Calculated bulk modulus, shear modulus and Debye temperature of crystals of three elements

Calculations with MACE-MPA-0 in MACE 0.3.16 gave the bulk modulus, shear modulus and Debye temperature shown here. The table contains 10 crystals of three elements.

```
crystal,structure,bulk modulus (GPa),shear modulus (GPa),elastic Debye temperature (K)
CsCaI3,Cmcm,13.34,6.6,118.75
SnSiO4,Pc,38.16,28.1,363.19
Na4RhO4,I4/m,40.85,20.0,332.40
AlIn3S6,R3,77.69,25.7,291.97
Al3SbP2,P3m1,78.18,34.2,384.58
MgAl2N2,R-3m,156.95,74.0,720.12
TiTaSi,Pnma,175.86,95.1,430.77
NbNiPt,Imm2,218.42,81.5,340.94
Ta3NbN4,P3m1,226.77,35.9,258.26
Hf2Ta3C5,Cm,237.75,49.7,285.87
```

The highest shear modulus in the table belongs to TiTaSi, at 95.1 GPa. The lowest belongs to CsCaI3, at 6.6 GPa. In most cases, the crystal with the higher shear modulus also has the higher bulk modulus. Some pairs break this pattern. Against the trend, the bulk modulus of TiTaSi is lower than that of Hf2Ta3C5, at 175.86 GPa against 237.75 GPa. This holds although the shear modulus of TiTaSi is higher, at 95.1 GPa against 49.7 GPa.